Using GPAW with r2SCAN, we obtained the mean nearest-neighbour distance, density and formation energy of 7 crystals that contain copper, listed in the table below.

```
crystal              mean nearest-neighbour distance (Å)  density (g/cm³)  formation energy (eV/atom)
LaCuO2 (R-3m)                                       1.97             5.36                       -2.48
SrCu2As2 (P-3m1)                                    2.54             5.84                       -0.50
LiCu2Sb2 (I4/mmm)                                   2.74             6.01                       -0.10
BaCu2O2 (I4_1/amd)                                  2.00             5.92                       -1.45
CdCu2SnTeSe3 (Ama2)                                 2.50             5.78                       -0.39
Cu2Ge (Pnma)                                        2.57             8.43                        0.11
Cu3SbSe4 (I-42m)                                    2.43             5.74                       -0.23
```

The mean nearest-neighbour distance and the density tend to move together. Where the mean nearest-neighbour distance is larger, the density is mostly higher too. Compare CdCu2SnTeSe3 and BaCu2O2: the mean nearest-neighbour distance is 2.50 Å for CdCu2SnTeSe3 and 2.00 Å for BaCu2O2, while the density is 5.78 g/cm³ and 5.92 g/cm³. Against the tendency, the density of CdCu2SnTeSe3 is lower.